### Computed minimum direct gaps of crystals of space group C222

For 8 crystals of space group C222, the minimum direct gaps were computed with HSE06@PBE in GPAW 26.7.0. The table shows them. The geometries come from a prior relaxation with PBE. The mean atomic mass in the table is not a calculated result. It follows from the formula.

```
crystal   mean atomic mass (u)  minimum direct gap (eV)
Si2CO6                    18.2                     7.96
Hf2GeO6                   58.4                     6.12
Y2TaNbO8                  48.3                     4.01
ZrGe3O8                   36.4                     3.94
Si2GeS6                   35.7                     2.28
Zn3SeS2                   56.5                     1.97
AlGa5As6                  68.8                     1.03
In6AsP5                   76.6                     0.86
```

Crystals with a higher mean atomic mass mostly have a smaller minimum direct gap, though not without exceptions. Compare Hf2GeO6 with Si2GeS6: mean atomic mass 58.4 u against 35.7 u, minimum direct gap 6.12 eV against 2.28 eV. The mean atomic mass of Hf2GeO6 is higher, and still its minimum direct gap is larger.

The minimum direct gap is largest for Si2CO6 (7.96 eV) and smallest for In6AsP5 (0.86 eV). The mean minimum direct gap is 5.51 eV for the 4 crystals that contain oxygen and 1.53 eV for the remainder.